**Crystals that contain copper and their calculated Poisson's ratio, elastic constant C13, formation energy and longitudinal speed of sound**

The table below lists the Poisson's ratio, elastic constant C13, formation energy and longitudinal speed of sound of 12 crystals that contain copper, all of which were calculated with MACE-MPA-0 in MACE.

| crystal | Poisson's ratio | C13 (GPa) | formation energy (eV/atom) | longitudinal speed of sound (km/s) |
|---|---|---|---|---|
| Ti3Ta2CuRh4 (P4mm) | 0.36 | 163.4 | -0.5093 | 5.0 |
| Fe5Cu3 (I4/mmm) | 0.34 | 130.3 | 0.1360 | 5.4 |
| Ti2CuAg (P4mm) | 0.34 | 102.8 | -0.0727 | 4.8 |
| YFeNi3Cu (P-6m2) | 0.30 | 94.8 | -0.2330 | 5.6 |
| Co3Cu3Sn2 (R-3m) | 0.40 | 93.1 | 0.0989 | 4.6 |
| ZnCu2SnO4 (P-3m1) | 0.38 | 91.0 | -1.0145 | 5.2 |
| CoNiCu (P3m1) | 0.30 | 90.8 | 0.0563 | 5.6 |
| Co2Cu3 (R-3m) | 0.31 | 77.0 | 0.1162 | 5.3 |
| CuAg2Sn (I-4m2) | 0.41 | 67.6 | 0.0545 | 3.1 |
| Al2Co2Cu (P3m1) | 0.33 | 60.7 | -0.1747 | 5.7 |
| Al4CuAg (I422) | 0.37 | 57.5 | -0.0237 | 5.2 |
| In2CuSn3 (P6_3/mmc) | 0.38 | 36.6 | 0.0462 | 2.9 |

No consistent trend links the formation energy to the elastic constant C13 across these crystals. The formation energy of ZnCu2SnO4 and of CoNiCu differs clearly (-1.0145 eV/atom and 0.0563 eV/atom) even though their elastic constant C13 is nearly identical (91.0 GPa and 90.8 GPa).